### Mean nearest-neighbour distance and density in crystals that contain phosphorus, calculated values

For 10 crystals that contain phosphorus, the table gives the mean nearest-neighbour distance and density as calculated with GFN1-xTB using tblite. The calculations do not establish that each of these crystals can be made, and some exist only on paper.

```
crystal        structure  mean nearest-neighbour distance (Å)  density (g/cm³)
In3As2P           C222_1                               2.5973             5.28
In6SbAs2P3          P31m                               2.6058             5.19
GaInAsP              R3m                               2.4750             4.94
AlIn5B2P8             Pm                               2.2874             4.13
AlIn3P4       I2_12_12_1                               2.4762             4.10
AlGa2SbP4           Amm2                               2.4143             4.00
Al3In2As2P3           Cm                               2.4110             3.96
Al4Ga2As3P2N          Cm                               2.2634             3.74
Al6AsP5            P-4m2                               2.3997             2.52
Al3BP4                Cc                               2.2291             2.36
```

In most cases, a crystal with a larger mean nearest-neighbour distance also has a higher density. AlGa2SbP4 runs against this: its mean nearest-neighbour distance is larger than that of AlIn5B2P8 (2.4143 Å against 2.2874 Å), yet its density is lower (4.00 g/cm³ against 4.13 g/cm³).